# Band gaps of crystals that contain nitrogen

We ran LDA in SIESTA on 8 crystals that contain nitrogen. What came out is the band gaps you see in the table. One thing to know: the crystal structures came from an earlier relaxation with r2SCAN+rVV10. The mean atomic mass is just the formula, worked out. No calculation needed.

| crystal | structure | mean atomic mass (u) | band gap (eV) |
|---|---|---|---|
| BN | P-6m2 | 12.41 | 4.18 |
| AlBN2 | P-3m1 | 16.45 | 2.02 |
| AlB5P2N4 | P3m1 | 16.58 | 0.44 |
| AlB5Sb2N4 | P3m1 | 31.72 | 0.00 |
| In3B3P2N4 | P3m1 | 41.24 | 0.00 |
| GaN | P-6m2 | 41.87 | 1.39 |
| GaBSbN | P3m1 | 54.08 | 0.00 |
| In2Sb3As4N3 | P3m1 | 78.05 | 0.00 |

The mean atomic mass and the band gap mostly pull in opposite directions. The crystals with the higher mean atomic mass tend to have the smaller band gap. But look at GaN and AlB5Sb2N4. GaN has the higher mean atomic mass, 41.87 u against 31.72 u. Yet its band gap is larger: 1.39 eV against 0.00 eV. There are 3 crystals here that contain antimony. On average their band gap is 0.00 eV, against 1.61 eV for the remaining ones. Keep this in mind: some of these crystals exist only on paper. Calculations of this kind do not show which ones can be made.